For 13 crystals of space group Imm2, the volume per atom and density listed here were calculated with SevenNet-0, using SevenNet. The mean atomic mass in the table is not a result of the calculations but follows from the formula.

```
crystal     mean atomic mass (u)  volume per atom (Å³)  density (g/cm³)
Al2InAs3                   65.59                25.394              4.3
Cu2GeSe3                   72.77                22.232              5.4
ZnCd2Te3                  112.17                33.970              5.5
SiGe3                      61.49                22.820              4.5
Cd3Se2S                    87.87                28.672              5.1
Si2Ge3C                    47.68                17.727              4.5
Al3As2N                    40.80                18.155              3.7
HfTiTaN3                   74.89                10.755             11.6
GaIn4Sb5                  113.78                35.198              5.4
AlGa2Sb2As                 80.81                27.750              4.8
Co2CuRu                    70.62                12.089              9.7
Si3Ge                      39.22                21.309              3.1
Li2SnTe3                   85.90                32.614              4.4
```

As a rule, the volume per atom tends to be larger where the mean atomic mass is higher. For HfTiTaN3, the mean atomic mass of 74.89 u exceeds the 61.49 u of SiGe3, yet its volume per atom is smaller, 10.755 Å³ against 22.820 Å³, contrary to the trend. The volume per atom ranges from 10.755 Å³ for HfTiTaN3 to 35.198 Å³ for GaIn4Sb5.